Computed band gaps of selected crystals that contain cadmium

For 12 crystals that contain cadmium, we calculated the band gaps with HSE06@PBE, using GPAW 26.7.0, and collect the results in the following table. The crystal structures used here had been relaxed beforehand with PBE. The column with the mean atomic mass contains no calculated values. These follow from the formula of each crystal.

```
crystal,structure,mean atomic mass (u),band gap (eV)
Li2CdSiO4,C222_1,27.30,4.42
CdSO4,Pmn2_1,34.74,4.89
Ca2MgCdO4,P3m1,35.11,2.53
CdMoSnO6,P312,47.01,3.53
MgCdS2,R-3m,50.21,2.33
CdS,NiAs type,72.23,1.41
ZnCd2TeS2,Imm2,80.32,1.20
Cd2SeS,Cm,83.96,1.53
Zn3Cd5Se8,Cm,86.87,1.40
Al2CdTe4,I-4,96.68,2.30
BaCdSbF,P4/nmm,97.62,0.84
MgCd7Te5Se3,Cm,105.38,1.27
```

At the two ends of the range in band gap are CdSO4, with 4.89 eV, and BaCdSbF, with 0.84 eV. In most cases, a larger band gap goes together with a lower mean atomic mass. Al2CdTe4 is an exception to this trend: its band gap is larger than that of ZnCd2TeS2 (2.30 eV against 1.20 eV), yet its mean atomic mass is higher (96.68 u against 80.32 u). Averaged over the 4 crystals that contain oxygen, the band gap is 3.84 eV. For the others, the mean is 1.53 eV.